## Densities of states near the Fermi level of crystals that contain aluminium

This table gives calculated densities of states near the Fermi level for 8 crystals that contain aluminium. The method is PW91, and the calculations were done in GPAW. The structures were relaxed with a different method, LDA, before these calculations. No calculation lies behind the mean atomic mass. It follows directly from the formula.

```
crystal,structure,DOS within 0.2 eV of the Fermi level (states/eV per atom),mean atomic mass (u)
AlInO3,cubic perovskite,0.2,38
Al5In2,C2/m,0.4,52
Mn2Al2GePb,P4mm,0.6,74
Al5Tl2,C2/m,0.4,78
Nb3AlCuMo3,Pmm2,1.1,82
Nb3AlRhMo3,Pmm2,1.2,87
Nb3AlPtMo3,Pmm2,1.1,99
Hf2Al3Au,R-3m,0.7,106
```

Nb3AlRhMo3 has the highest density of states near the Fermi level in the table, 1.2 states/eV per atom. The lowest density of states near the Fermi level belongs to AlInO3, at 0.2 states/eV per atom. Crystals with a higher density of states near the Fermi level tend to have a higher mean atomic mass as well. Nb3AlRhMo3 and Hf2Al3Au go against this. Although Nb3AlRhMo3 has the higher density of states near the Fermi level of the two (1.2 states/eV per atom and 0.7 states/eV per atom), its mean atomic mass of 87 u is lower than the 106 u of Hf2Al3Au.